## On the outward shift of the neighbours, maximum gap near the Fermi level and maximum shift of a host atom of point defects in crystals that contain nitrogen

For 19 point defects in crystals that contain nitrogen, the outward shift of the neighbours, maximum gap near the Fermi level and maximum shift of a host atom were calculated with PBEsol using VASP, and the results are gathered in the following table.

| crystal | crystal structure | defect | mean outward shift of neighbours (Å) | max. gap near the Fermi level (eV) | max. shift of a host atom (Å) |
|---|---|---|---|---|---|
| Zr3Si3N8 | R3 | Si vacancy, cell of 27 atoms | 0.44 | 1.0 | 0.97 |
| Li3BN2 | I4_1/amd | B vacancy, cell of 23 atoms | -0.65 | 1.3 | 0.86 |
| InAlN2 | Cm | N vacancy (site 1 of 6), cell of 35 atoms | 0.03 | 1.8 | 0.62 |
| Si2SnN4 | Cc | Sn vacancy, cell of 27 atoms | -0.12 | 1.3 | 0.36 |
| Ge3N4 | P31c | Ge vacancy (site 1 of 2), cell of 27 atoms | 0.03 | 1.5 | 0.32 |
| SrSiN2 | P2_1/c | N vacancy (3-fold site), cell of 31 atoms | -0.20 | 2.0 | 0.31 |
| Sc5In2N7 | C2/m | In-on-N antisite (site 2 of 4), cell of 28 atoms | 0.27 | 0.9 | 0.30 |
| Sc3InN4 | Cmmm | N vacancy (next to 1 In and 5 Sc), cell of 31 atoms | 0.04 | 0.4 | 0.22 |
| ScAl2In3N6 | Cm | Al-on-In antisite (site 3 of 3), cell of 36 atoms | -0.21 | 1.3 | 0.22 |
| AlBN2 | R3m | B-on-Al antisite, cell of 52 atoms | -0.20 | 3.1 | 0.20 |
| AlGa5PN5 | R3 | N vacancy (site 3 of 3), cell of 23 atoms | -0.04 | 1.5 | 0.18 |
| ScAlN2 | C2/m | Sc vacancy, cell of 31 atoms | 0.09 | 1.3 | 0.12 |
| ScInN2 | R-3m | N vacancy, cell of 27 atoms | 0.02 | 1.5 | 0.12 |
| Hf3N4 | Fd-3m | N vacancy, cell of 27 atoms | 0.06 | 0.5 | 0.10 |
| ZnSiN2 | P3m1 | Zn vacancy, −0.75% biaxial strain in the (0001) plane, cell of 35 atoms | -0.02 | 0.9 | 0.08 |
| YSc2InN4 | P2/m | Sc-on-Y antisite, cell of 32 atoms | -0.07 | 0.7 | 0.07 |
| GaN | wurtzite | N vacancy, cell of 35 atoms | -0.06 | 2.2 | 0.06 |
| GaAlN2 | P3m1 | Al-on-Ga antisite (site 2 of 2), cell of 32 atoms | -0.04 | 2.9 | 0.05 |
| Al4GaN5 | R-3m | Ga-on-Al antisite (site 2 of 2), cell of 40 atoms | 0.03 | 2.6 | 0.04 |

Of all the crystals listed, the Si vacancy in Zr3Si3N8 shows the largest maximum shift of a host atom (0.97 Å), while the smallest maximum shift of a host atom belongs to the Ga-on-Al antisite in Al4GaN5 (0.04 Å). In this table, the maximum gap near the Fermi level and the maximum shift of a host atom do not appear to be related in any clear way.